We calculated the density, mean nearest-neighbour distance and band gap of 8 crystals that contain fluorine using optB88-vdW as implemented in CP2K. The table below collects the values.

```
crystal           density (g/cm³)  mean nearest-neighbour distance (Å)  band gap (eV)
LaYCF (R3m)                  5.99                               2.5220          0.000
LaYCF (P3m1)                 5.96                               2.5502          0.000
LiAgF2 (P4/mmm)              4.70                               2.3782          0.371
AlCuPt2F12 (P-1)             6.04                               1.9108          0.680
Ca2SnPbF8 (P4mm)             4.82                               2.2761          3.668
TiZnF6 (R-3)                 3.77                               1.9091          4.165
Cs3LiF4 (Pm-3m)              3.96                               2.9345          4.196
BaClF (P4/nmm)               4.44                               2.8601          5.844
```

Crystals with a higher density mostly had a smaller band gap. The tendency did not hold for AlCuPt2F12 and LaYCF (P3m1). Although AlCuPt2F12 had the higher density, 6.04 g/cm³ against 5.96 g/cm³, its band gap was larger (0.680 eV against 0.000 eV).